### Computed bulk modulus, mean nearest-neighbour distance and elastic constant C11 for crystals that contain zirconium

For 7 crystals that contain zirconium we calculated the bulk modulus, mean nearest-neighbour distance and elastic constant C11 with PET-OMat-S, using UPET 0.3.1. The results are collected in the table below.

```
crystal	structure	bulk modulus (GPa)	mean nearest-neighbour distance (Å)	C11 (GPa)
NaZrS2	R3m	58.1	2.6752	112.4
Zr3HfC4	Pm-3m	224.2	2.3466	461.5
ZrTi2NbN4	P4/mmm	262.3	2.1660	445.4
Zr2Co2BiSb	R3m	117.5	2.6342	209.3
Zr6GaTe2	P-62m	107.8	2.8712	171.5
ZrHf4TiSi2O16	P-4m2	195.9	1.8216	346.9
LiZrSiP	P4/nmm	93.8	2.5636	229.8
```

In most rows, a higher bulk modulus is paired with a higher elastic constant C11. Treat this as a tendency, not a rule. A counterexample: ZrTi2NbN4 (bulk modulus 262.3 GPa, elastic constant C11 445.4 GPa) and Zr3HfC4 (bulk modulus 224.2 GPa, elastic constant C11 461.5 GPa). The bulk modulus of ZrTi2NbN4 is higher, yet its elastic constant C11 is lower. The elastic constant C11 spans a range from 112.4 GPa for NaZrS2 up to 461.5 GPa for Zr3HfC4.